Using SevenNet with SevenNet-0, I obtained the shear modulus, maximum zone-centre phonon frequency without LO shift and transverse speed of sound of 17 crystals that contain cobalt, listed in the table below.

| crystal | structure | shear modulus (GPa) | max. phonon at Γ, no LO shift (cm⁻¹) | transverse speed of sound (km/s) |
|---|---|---|---|---|
| CoRuSn8 | I-4c2 | 13.3 | 166.9 | 1.29 |
| Al5CoCu3 | P2/m | 27.1 | 390.9 | 2.43 |
| Ti2CoRuSb2 | R3m | 28.1 | 183.0 | 1.94 |
| CoNi4Pt3Si8 | Cm | 40.3 | 367.4 | 2.17 |
| CoCu2Mo | Amm2 | 44.0 | 284.8 | 2.17 |
| CoWGe | P-62m | 46.2 | 267.8 | 1.89 |
| Hf3Co4Ni2Si6 | F222 | 47.4 | 485.3 | 2.34 |
| Fe2CoNi | Pmm2 | 48.6 | 262.9 | 2.41 |
| Co3Ru | Cmc2_1 | 49.9 | 249.6 | 2.24 |
| MnCoNi5Au | Pmmm | 53.5 | 247.2 | 2.25 |
| Co3Ni3Cu2 | P4mm | 54.0 | 260.0 | 2.46 |
| TiTaCo9W | P4mm | 61.8 | 229.3 | 2.36 |
| FeCo2Ni | P4mm | 68.3 | 284.9 | 2.77 |
| Co2Ni | CdI2 type | 69.0 | 269.5 | 2.77 |
| Co3Ni3Mo2 | P4mm | 75.0 | 251.7 | 2.80 |
| FeCo3 | P2/m | 80.9 | 301.1 | 2.98 |
| MnFe2Co | P3m1 | 86.0 | 369.9 | 3.14 |

MnFe2Co has the highest transverse speed of sound in the table, at 3.14 km/s, while the lowest transverse speed of sound, 1.29 km/s, belongs to CoRuSn8. As a rule, though with some exceptions, I find a higher shear modulus for crystals whose transverse speed of sound is higher. This does not hold for Al5CoCu3 and Co3Ru. Although the transverse speed of sound of Al5CoCu3 is higher (2.43 km/s compared with 2.24 km/s), its shear modulus of 27.1 GPa is lower than the 49.9 GPa of Co3Ru. Of the crystals in the table, 3 contain ruthenium. Their mean transverse speed of sound is 1.82 km/s, while that of the others is 2.50 km/s.